Using VASP with r2SCAN, I calculated the formation energy and refractive index at 193 nm of 6 crystals with the rock-salt structure, as listed below.

| crystal | formation energy (eV/atom) | refractive index at 193 nm |
|---|---|---|
| CdS | −0.714 | 1.6 |
| ZnS | −0.669 | 1.8 |
| SnTe | −0.263 | 1.6 |
| InTe | −0.394 | 1.2 |
| VN | −1.183 | 2.6 |
| HgS | −0.045 | 1.1 |

The formation energy and the refractive index at 193 nm tended to move in opposite directions: where the formation energy was higher, the refractive index at 193 nm was mostly lower. One exception was ZnS: its formation energy was higher than that of CdS (−0.669 eV/atom against −0.714 eV/atom), yet its refractive index at 193 nm was higher (1.8 against 1.6). With only one element replaced by the next one down its group, the formation energy showed no steady trend (ZnS −0.669 eV/atom, CdS −0.714 eV/atom, HgS −0.045 eV/atom). The lowest formation energy belonged to VN (−1.183 eV/atom) and the highest formation energy to HgS (−0.045 eV/atom).